### Crystals that contain oxygen: formation energy and volume per atom

For 10 crystals that contain oxygen, the formation energy and volume per atom were calculated with PBE+U using VASP, and the results are given below. Unlike the other columns, the mean atomic mass follows directly from each formula.

<table>
<tr><th>crystal</th><th>structure</th><th>mean atomic mass (u)</th><th>formation energy (eV/atom)</th><th>volume per atom (Å³)</th></tr>
<tr><td>Sr2Al3CoO8</td><td>P2_1</td><td>31.7</td><td>−3.042</td><td>14.5</td></tr>
<tr><td>Gd2CuO4</td><td>P2_1/c</td><td>63.1</td><td>−3.014</td><td>13.3</td></tr>
<tr><td>La4FeAgO8</td><td>Cmmm</td><td>60.5</td><td>−2.867</td><td>15.2</td></tr>
<tr><td>Na2YV5O15</td><td>Cmmm</td><td>27.4</td><td>−2.429</td><td>11.7</td></tr>
<tr><td>RbVAs2O8</td><td>R-3</td><td>34.5</td><td>−1.924</td><td>16.6</td></tr>
<tr><td>Mn3AsO7</td><td>R3m</td><td>32.0</td><td>−1.787</td><td>12.8</td></tr>
<tr><td>Li2MnNiO3</td><td>P2_12_12_1</td><td>25.1</td><td>−1.741</td><td>10.8</td></tr>
<tr><td>BaMn3Co4O12</td><td>Im-3</td><td>36.5</td><td>−1.687</td><td>10.3</td></tr>
<tr><td>CoSb2O4</td><td>P4_2/mbc</td><td>52.3</td><td>−1.636</td><td>16.0</td></tr>
<tr><td>Fe3NO4F3</td><td>R3</td><td>27.5</td><td>−1.512</td><td>16.5</td></tr>
</table>

- Here the formation energy shows no consistent relation to the mean atomic mass.
- Na2YV5O15 and Fe3NO4F3 show that a similar mean atomic mass need not mean a similar formation energy. The mean atomic masses are 27.4 u and 27.5 u, the formation energies −2.429 eV/atom and −1.512 eV/atom.
- At −1.512 eV/atom, the formation energy of Fe3NO4F3 is the highest in the table. The lowest is that of Sr2Al3CoO8, at −3.042 eV/atom.